### Computed density of states near the Fermi level, density, mean nearest-neighbour distance and Fermi velocity, crystals of two elements

The density of states near the Fermi level, density, mean nearest-neighbour distance and Fermi velocity shown here were calculated for 7 crystals of two elements with GPAW at the r2SCAN+D3(BJ) level.

```
crystal             DOS within 0.2 eV of the Fermi level (states/eV per atom)  density (g/cm³)  mean nearest-neighbour distance (Å)  mean Fermi velocity (×10⁵ m/s)
NbS2 (R3m)                                                              0.927             4.49                               2.4696                            2.18
TaSe2 (R3m)                                                             0.751             8.53                               2.5913                            2.76
GaSe (zinc blende)                                                      0.745             4.42                               2.6276                            4.22
SrCd (CsCl type)                                                        0.671             5.18                               3.4671                            6.39
GaAs (rock salt)                                                        0.522             6.46                               2.6496                            9.26
Li3Ag (Fm-3m)                                                           0.340             3.32                               2.7533                            8.20
MgCu (CsCl type)                                                        0.273             4.93                               2.6795                           12.07
```

A higher density of states near the Fermi level tends to come with a lower Fermi velocity. Compare GaAs and Li3Ag. With 0.522 states/eV per atom, the density of states near the Fermi level of GaAs is higher than the 0.340 states/eV per atom of Li3Ag, yet its Fermi velocity, 9.26 ×10⁵ m/s, is higher than 8.20 ×10⁵ m/s. At 0.927 states/eV per atom, the density of states near the Fermi level of NbS2 is the highest in the table. At 0.273 states/eV per atom, that of MgCu is the lowest.